The numbers in this table are calculated, not measured: distance to the site's neighbours, change in volume per atom and substitution energy for 11 point defects in crystals that contain sodium, from PET-OMat-S runs in UPET.

| crystal | crystal structure | defect | mean distance to neighbours (Å) | change in volume (%) | substitution energy (eV) |
|---|---|---|---|---|---|
| PaNa3F8 | I4/mmm | Sr-doped, cell of 24 atoms | 2.4812 | 5.03 | -2.10 |
| NaH | rock salt | Sn-doped, cell of 32 atoms | 2.4210 | 4.33 | 2.78 |
| NaI | I4/mmm | Sr-doped, −1.2% biaxial strain in the (001) plane, cell of 32 atoms | 3.2542 | 2.50 | -0.04 |
| Na2Re2AsP | P4mm | Te-doped, +3% biaxial strain in the (001) plane, cell of 24 atoms | 2.6673 | 2.13 | 1.29 |
| BaNaP6 | Cm | Ta-doped, cell of 32 atoms | 2.5678 | 1.51 | 1.11 |
| Na3ScCl6 | P2_1/c | In-doped, cell of 40 atoms | 2.5546 | 0.57 | 4.07 |
| NaCrS2 | R-3m | Cl-doped, −3% biaxial strain in the (0001) plane, cell of 28 atoms | 2.5469 | 0.00 | -0.27 |
| NaAlSi | Cmme | Cu-doped, −1% biaxial strain in the (110) plane, cell of 24 atoms | 2.4583 | -0.20 | 0.69 |
| Na2Mg2SbAs | Pmma | Se-doped, cell of 24 atoms | 3.1671 | -0.76 | -0.85 |
| Na2Ge3P3 | C2/m | Mg-doped, cell of 32 atoms | 3.3396 | -1.35 | 0.69 |
| Na3BiO4 | P2/c | Li-doped, cell of 32 atoms | 2.3966 | -1.61 | -0.27 |

We see no clear connection between distance to the site's neighbours and change in volume per atom for these crystals. The distance to the site's neighbours of Mg-doped Na2Ge3P3 is largest in the table at 3.3396 Å, while that of Li-doped Na3BiO4 is smallest at 2.3966 Å. The distance to the site's neighbours of Sr-doped PaNa3F8 (2.4812 Å) is almost that of Cu-doped NaAlSi (2.4583 Å), while the change in volume per atom is 5.03 % for Sr-doped PaNa3F8 and -0.20 % for Cu-doped NaAlSi. Defect energies are for neutral defects, with atoms exchanged with the pure elements.